The table below lists the electron affinity, surface energy and minimum direct gap of 17 films that contain hydrogen, all calculated with PBE in Quantum ESPRESSO 7.5.

```
crystal        crystal structure    film  electron affinity (eV)  surface energy (J/m²)  minimum direct gap (eV)
AlHO2(110)                  Pnma   6.9 Å                    2.79                  2.020                      3.4
ScHO2(010)                  Pnma   8.1 Å                    1.81                  1.287                      3.9
LaH3(110)                  Fm-3m   7.9 Å                    1.88                  0.676                      1.1
MgH2(100)                 rutile   9.0 Å                    2.65                  0.544                      3.7
CaH2(100)                   Pnma  14.8 Å                    2.24                  0.540                      3.4
Na3HF2(100)                 C2/m   5.0 Å                    1.08                  0.537                      3.4
AlH3(11-20)                 R-3c   4.5 Å                    3.39                  0.531                      3.0
SrH2(111)               fluorite  13.5 Å                    2.63                  0.300                      2.9
LiHF2(11-20)                R-3m   4.6 Å                    1.37                  0.277                      7.1
BaSrH4(101)               P4/mmm  10.6 Å                    2.58                  0.256                      1.7
CsRbH2(11-20)               R-3m  11.0 Å                    1.00                  0.216                      2.1
NaH(001)               rock salt  12.0 Å                    0.91                  0.201                      4.0
Li2HIO(001)                 Pnma   9.9 Å                    2.03                  0.193                      3.7
Cs2HF(11-20)                R-3m   8.8 Å                    0.78                  0.185                      2.4
CsH(110)               CsCl type  10.9 Å                    0.79                  0.150                      2.7
RbH(001)               rock salt  12.1 Å                    0.75                  0.112                      3.1
Rb5H4Cl(001)              I4/mmm  12.4 Å                    0.84                  0.093                      2.8
```

Crystals with a larger electron affinity mostly also have a higher surface energy. This does not hold for AlH3(11-20) and ScHO2(010), though: the electron affinity of AlH3(11-20) is larger (3.39 eV compared with 1.81 eV), yet its surface energy is lower than that of ScHO2(010) (0.531 J/m² compared with 1.287 J/m²).